### Silicon vacancies: calculated outward shift of the neighbours, maximum atomic spin moment and defect formation energy

Here we look at 6 silicon vacancies. Their outward shift of the neighbours, maximum atomic spin moment and defect formation energy, given in the table, come from calculations with PBEsol carried out in VASP.

```
crystal	crystal structure	defect	mean outward shift of neighbours (Å)	max. spin moment of an atom (μB)	defect formation energy (eV)
SnSiO4	Cmmm	Si vacancy, +1.5% biaxial strain in the (001) plane, cell of 23 atoms	0.2	0.5	13.52
MgSiN2	Pna2_1	Si vacancy, cell of 31 atoms	0.2	0.6	12.05
Si3Ge3N8	C2	Si vacancy (site 1 of 2), cell of 27 atoms	0.1	0.5	10.79
Ge2SiN4	I-42d	Si vacancy, cell of 27 atoms	0.1	0.5	10.76
FeCo2Si	Heusler	Si vacancy, cell of 31 atoms	0.0	2.7	2.60
MnSi	P2_13	Si vacancy, cell of 31 atoms	0.0	1.9	2.35
```

The defect formation energy and the outward shift of the neighbours tend to rise together: where the defect formation energy is higher, the outward shift of the neighbours is usually larger too. If we split the table, the 3 crystals that contain nitrogen come to a mean defect formation energy of 11.20 eV, and the remaining ones to 6.16 eV. The defect formation energy is highest for the Si vacancy in SnSiO4, at 13.52 eV, and lowest for the Si vacancy in MnSi, at 2.35 eV.